For 12 point defects in crystals that contain titanium, the change in volume per atom and distance to the site's neighbours were calculated with PET-MAD-S 1.6. The calculations were performed with UPET, and the results are collected in the table.

| crystal | crystal structure | defect | change in volume (%) | mean distance to neighbours (Å) |
|---|---|---|---|---|
| Hf2Ti3C2N3 | R3m | 16.7% Cl | 6.30 | 2.7064 |
| Zr2Hf2TiN5 | R3m | Pb-doped, cell of 40 atoms | 2.24 | 2.4342 |
| TiWO4 | Cm | 25% Nb | 1.63 | 2.0462 |
| Ti2W5 | Fmmm | 12.5% Zr | 1.07 | 2.7927 |
| ZrHfTiN3 | P3m1 | 5.56% F | 0.98 | 2.4254 |
| TiTaSi2 | Immm | Ge-doped, cell of 32 atoms | 0.97 | 2.8962 |
| HfTiVN3 | P3m1 | 8.33% O | 0.44 | 2.2865 |
| Ti2Al3Ru3 | P-4m2 | Pd-doped, cell of 32 atoms | 0.44 | 2.8104 |
| HfTiSi2 | Pmn2_1 | 12.5% Zr | 0.29 | 2.7557 |
| HfTi2N3 | P-3m1 | 16.7% O | 0.29 | 2.2736 |
| Hf2Ti3CN4 | R-3m | V-doped, cell of 40 atoms | -0.53 | 2.1444 |
| HfTiB4 | P6/mmm | V-doped, cell of 24 atoms | -0.74 | 2.3746 |

The distance to the site's neighbours is largest for Ge-doped TiTaSi2 (2.8962 Å) and smallest for TiWO4 with 25% Nb (2.0462 Å). Within this set, the distances to the site's neighbours and changes in volume per atom show no evident correlation.